# Calculated energy above the bulk, band gap and net spin moment per atom of sheets that contain manganese

In the following table, 9 sheets that contain manganese are compared by their energy above the bulk, band gap and net spin moment per atom, each value calculated with rVV10 in the unnamed plane-wave code.

```
crystal             form  energy above the bulk (J/m²)  band gap (eV)  net moment per atom (μB)
MnFeCl4         2 layers                         0.272           0.00                       1.5
MnNiBr2Cl2  single layer                         0.260           0.25                       1.2
MnCl3       single layer                         0.196           0.60                       1.0
MnFePBr         3 layers                         0.554           0.00                       1.0
MnFeH4O4    single layer                         0.600           0.00                       0.9
MnZnCl4     single layer                         0.254           1.71                       0.8
Mn2SbPSe6   single layer                         0.405           0.00                       0.8
MnGeTe3     single layer                         0.443           0.00                       0.7
MnFeP2Te6       2 layers                         0.454           0.00                       0.3
```

- In most cases, a crystal with a higher energy above the bulk has a smaller band gap.
- An exception to the tendency is found in MnZnCl4 and MnCl3, where the energy above the bulk is higher for MnZnCl4 (0.254 J/m² versus 0.196 J/m²) while the band gap of MnZnCl4 is larger (1.71 eV versus 0.60 eV).
- MnFeH4O4 has the highest energy above the bulk in the table, 0.600 J/m², and MnCl3 the lowest energy above the bulk, 0.196 J/m².
- Averaged over the 4 crystals that contain chlorine, the energy above the bulk is 0.245 J/m². For the remaining crystals the mean is 0.491 J/m².